For 7 crystals of four elements we computed the formation energy and volume per atom with TPSS in VASP, and the results are collected in the table. These results do not establish that all of the crystals can be made. Some of them have so far existed only on paper.

| crystal | formation energy (eV/atom) | volume per atom (Å³) |
|---|---|---|
| AlInSbAs (P-4m2) | -0.178 | 29.272 |
| Mg6SiGeSn (Imm2) | -0.202 | 23.166 |
| AlGaIn4As6 (Cm) | -0.256 | 27.109 |
| AlGa2SbAs2 (P3m1) | -0.274 | 25.274 |
| Zn4TeSeS2 (Pmm2) | -0.622 | 22.593 |
| ZrNb2VN4 (P3m1) | -1.200 | 10.657 |
| Rb2NaAlF6 (Fm-3m) | -3.184 | 14.927 |

The highest formation energy belongs to AlInSbAs (-0.178 eV/atom), the lowest formation energy to Rb2NaAlF6 (-3.184 eV/atom). If you compare two crystals from the table, the one with the larger volume per atom usually also has the higher formation energy. An example that breaks the trend is AlGaIn4As6, which has a larger volume per atom than Mg6SiGeSn (27.109 Å³ and 23.166 Å³) but a formation energy that is lower (-0.256 eV/atom and -0.202 eV/atom). If we split the table into the 3 crystals that contain arsenic and the rest, the mean formation energy comes out at -0.236 eV/atom and -1.302 eV/atom respectively.